The Young's modulus, maximum zone-centre phonon frequency without LO shift and lattice parameter b of 6 crystals of space group P2/m that contain tellurium were obtained from PET-MAD-S 1.6 calculations performed with UPET and are collected in the table.

| crystal | Young's modulus (GPa) | max. phonon at Γ, no LO shift (cm⁻¹) | b (Å) |
|---|---|---|---|
| KSc2AgTe4 | 35.4 | 263.62 | 4.20 |
| GeBiTe2 | 46.0 | 111.65 | 4.45 |
| Pb6Te5Se | 52.5 | 114.18 | 4.59 |
| Pb4TeSeS2 | 60.7 | 175.37 | 4.37 |
| Ge2Sn4Te3Se3 | 67.2 | 157.35 | 4.29 |
| Cd4Te2SeS | 69.9 | 180.69 | 4.11 |

A tendency is observed for the maximum zone-centre phonon frequency without LO shift to be lower where the lattice parameter b is larger. Not every pair fits. For KSc2AgTe4 the lattice parameter b is 4.20 Å and the maximum zone-centre phonon frequency without LO shift is 263.62 cm⁻¹. For Cd4Te2SeS they are 4.11 Å and 180.69 cm⁻¹. The maximum zone-centre phonon frequency without LO shift of KSc2AgTe4 is higher, although its lattice parameter b is larger. Of all entries, Pb6Te5Se has the largest lattice parameter b and Cd4Te2SeS the smallest, with 4.59 Å and 4.11 Å respectively.